# Crystals of three elements, with calculated formation energy and volume per atom

Each row of the table is one of 17 crystals of three elements, and the columns give its formation energy and volume per atom. The numbers were calculated in the unnamed plane-wave code with r2SCAN.

```
crystal              formation energy (eV/atom)  volume per atom (Å³)
MgAl3B8 (Pmmm)                           −0.121                 8.589
HfNbO4 (R-3m)                            −3.102                10.537
Ti2Al3C4 (P6_3/mmc)                      −0.574                10.744
AlSbO3 (R3m)                             −2.236                11.418
Na4LiH5 (I4/mmm)                         −0.294                12.789
VCo6Ge6 (P6/mmm)                         −0.067                12.790
CaPbH4 (Pmn2_1)                          −0.100                13.023
Hf3Pb3N8 (Imm2)                          −0.392                14.357
HfTiSi4 (F222)                           −0.480                15.043
CuPdSi4 (R-3m)                            0.043                15.334
Zr2MoN (P6_3/mmc)                        −0.737                15.964
CaCu2Sn2 (Cmcm)                          −0.302                21.352
CaCuSe2 (P4/mmm)                         −1.046                22.974
CdPb3S4 (Pm-3m)                          −0.647                25.154
Hg2TeSe (I-42d)                          −0.222                32.413
MgCdTe2 (P3m1)                           −0.811                34.543
Cs2WBr6 (Fm-3m)                          −1.352                34.709
```

The formation energy and the volume per atom do not follow each other in any clear way here.